### Maximum shift of a host atom and outward shift of the neighbours of point defects in crystals that contain oxygen

For 10 point defects in crystals that contain oxygen, the maximum shift of a host atom and outward shift of the neighbours were calculated with SevenNet-l3i5+D3(BJ). The calculations were done in SevenNet 0.13.0. The table shows the results.

```
crystal     crystal structure                                               defect  max. shift of a host atom (Å)  mean outward shift of neighbours (Å)
Mg3Zn2CdO6               P3m1           Zn vacancy (site 2 of 2), cell of 35 atoms                           0.47                                  0.37
ScNbPb2O6                Amm2                         Pb vacancy, cell of 29 atoms                           0.50                                  0.26
Na5AgTeO2              P4/mmm                         Te vacancy, cell of 35 atoms                           0.18                                  0.15
Li8TiO6                P6_3cm  O vacancy (next to 4 Li and 1 Ti), cell of 29 atoms                           0.19                                  0.10
SiGeO4                P-42_1m                         Si vacancy, cell of 23 atoms                           0.14                                  0.08
GeSn3O8                  P2/m            O vacancy (site 2 of 4), cell of 23 atoms                           0.25                                  0.02
AlGaCu2O4               P-3m1                  Ga-on-Cu antisite, cell of 32 atoms                           0.07                                  0.01
V2O5                     Pmmn            O vacancy (3-fold site), cell of 27 atoms                           2.76                                 -0.06
ScAlIn2O6                  R3                  Al-on-Sc antisite, cell of 40 atoms                           0.16                                 -0.12
Bi2SeO5                  Aem2            O vacancy (site 1 of 6), cell of 31 atoms                           0.98                                 -0.24
```

Knowing the outward shift of the neighbours of a crystal in this table does not help much to guess its maximum shift of a host atom. Among these crystals, the outward shift of the neighbours is largest for the Zn vacancy in Mg3Zn2CdO6, with 0.37 Å. It is smallest for the O vacancy in Bi2SeO5, with -0.24 Å.